### Crystals of three elements: volume per atom, elastic constant C11 and Young's modulus

The table lists volume per atom, elastic constant C11 and Young's modulus for 9 crystals of three elements, calculated with BLYP in SIESTA 5.4.2.

| crystal | volume per atom (Å³) | C11 (GPa) | Young's modulus (GPa) |
|---|---|---|---|
| TaAgO3 (cubic perovskite) | 13.069 | 389 | 234 |
| BaTiO3 (cubic perovskite) | 13.524 | 251 | 241 |
| CaTiO3 (cubic perovskite) | 12.040 | 315 | 256 |
| KTaO3 (cubic perovskite) | 13.352 | 392 | 293 |
| Sc2PBr3 (P4/mmm) | 26.728 | 106 | 74 |
| Cs2HI (P4/mbm) | 45.530 | 19 | 12 |
| Cs2IF (P4/mbm) | 43.045 | 19 | 11 |
| Sc2PI3 (P4/mmm) | 31.973 | 86 | 62 |
| NaTaO3 (cubic perovskite) | 12.850 | 422 | 276 |

The largest volume per atom belongs to Cs2HI, at 45.530 Å³, and the smallest volume per atom to CaTiO3, at 12.040 Å³. Sorting by elastic constant C11 roughly reverses the order by volume per atom, with smaller volumes per atom mostly among crystals of higher elastic constant C11. The tendency fails for KTaO3 compared with CaTiO3. Its elastic constant C11 is higher (392 GPa against 315 GPa), but its volume per atom is larger (13.352 Å³ against 12.040 Å³). If the table is split, the 3 crystals that contain iodine come to a mean volume per atom of 40.183 Å³, the rest to 15.261 Å³.